For 19 niobium-doped crystals, the table gives substitution energy, distance to the site's neighbours and change in volume per atom. Everything in it was computed with PET-OMAD-S in UPET 0.3.1.

```
crystal,crystal structure,defect,substitution energy (eV),mean distance to neighbours (Å),change in volume (%)
Ta,bcc,"Nb-doped, cell of 32 atoms",0.004,2.83,0.0
TiTaAl6,Cmmm,"Nb-doped, cell of 32 atoms",-0.382,2.81,0.1
ZrW2,cubic Laves,"Nb-doped, cell of 24 atoms",0.348,2.70,0.5
Ti5Si3,P6_3/mcm,"Nb-doped, cell of 48 atoms",0.210,2.62,0.4
WSi2,I4/mmm,"Nb-doped, −2.4% biaxial strain in the (001) plane, cell of 27 atoms",-0.322,2.61,0.5
TaCo3,Cu3Au type,"Nb-doped, cell of 32 atoms",0.312,2.54,0.0
ZrB2,P6/mmm,"Nb-doped, cell of 24 atoms",0.744,2.50,-1.4
ZrTa4C5,R-3m,"Nb-doped, cell of 40 atoms",0.898,2.27,-0.6
YTaC2,R-3m,"Nb-doped, cell of 28 atoms",0.310,2.25,0.1
HfTaC2,R-3m,"Nb-doped, cell of 28 atoms",0.173,2.25,0.1
ZrHfTiN3,P3m1,"Nb-doped, cell of 24 atoms",1.437,2.23,-0.7
ZrAlWC,P-6m2,"Nb-doped, cell of 32 atoms",0.306,2.18,-0.9
GeSn2C,R3m,"Nb-doped, cell of 28 atoms",0.065,2.14,-1.5
Ba2TaSnO6,P4/mmm,"Nb-doped, cell of 40 atoms",0.303,2.06,-0.4
Ba2MgWO6,Fm-3m,"Nb-doped, cell of 40 atoms",-0.542,1.99,0.5
Li2IrReO6,R3,"Nb-doped, cell of 40 atoms",-2.924,1.97,1.0
ReMoO6,P4mm,"Nb-doped, cell of 32 atoms",-1.544,1.96,1.5
WO3,P4/nmm,"Nb-doped, cell of 32 atoms",-0.203,1.93,1.1
WMoO6,P4/nmm,"Nb-doped, cell of 32 atoms",-1.060,1.92,1.0
```

Going up in change in volume per atom, the substitution energy mostly goes down: a larger change in volume per atom tends to come with a lower substitution energy. Nb-doped ZrW2 doesn't fit that tendency. Its change in volume per atom is larger than that of Nb-doped GeSn2C (0.5 % against -1.5 %), yet its substitution energy is higher (0.348 eV against 0.065 eV). For the 6 crystals that contain oxygen, the mean change in volume per atom is 0.8 %. For all the others it is -0.3 %. Note on the defects: they are neutral, and the reference for added or removed atoms is the pure elements.